Data brief: formation energy, minimum optical phonon frequency, mean nearest-neighbour distance and maximum zone-centre phonon frequency without LO shift of crystals of four elements

Each row is one of 11 crystals of four elements. The columns give formation energy, minimum optical phonon frequency, mean nearest-neighbour distance and maximum zone-centre phonon frequency without LO shift. Every value was calculated with PBEsol, using VASP.

```
crystal     structure  formation energy (eV/atom)  min. optical phonon at Γ (cm⁻¹)  mean nearest-neighbour distance (Å)  max. phonon at Γ, no LO shift (cm⁻¹)
NaTi2BiO6      P4/mmm                      -2.491                             -164                               2.0747                                 767.6
SrLiAlF6         P312                      -3.608                               94                               1.9075                                 582.4
Ti2SnPbO6        Amm2                      -2.395                               20                               1.9557                                 692.2
LaMg2SbO6         R-3                      -2.507                               96                               2.0505                                 692.7
Be4CdSe4S        Imm2                      -0.748                               51                               2.2386                                 589.2
AlCd2AgSe4      I-42m                      -0.567                               33                               2.4898                                 341.6
YTi2S4I        P4/mmm                      -1.374                               41                               2.4457                                 380.5
Zr2Nb2CN         P4mm                      -0.729                               99                               2.1985                                 563.3
Mg2HfTiO6        P4mm                      -2.899                               58                               1.9203                                 826.8
GaIn3Sb2P2       Cmm2                      -0.104                               47                               2.5430                                 294.0
SrZrAl2O6       I-42m                      -3.146                             -233                               1.9781                                 753.2
```

The formation energy spans from -3.608 eV/atom for SrLiAlF6 to -0.104 eV/atom for GaIn3Sb2P2. Sorting by mean nearest-neighbour distance roughly sorts by formation energy too. The crystals with a larger mean nearest-neighbour distance mostly show a higher formation energy. LaMg2SbO6 goes against this trend. Its mean nearest-neighbour distance is larger than that of Ti2SnPbO6, 2.0505 Å against 1.9557 Å. Yet its formation energy is lower, -2.507 eV/atom against -2.395 eV/atom. Mean formation energy: -2.688 eV/atom for the 5 crystals that contain oxygen, -1.188 eV/atom for all others. A negative frequency in this table stands for an imaginary frequency. An imaginary frequency means the structure is not stable in this form.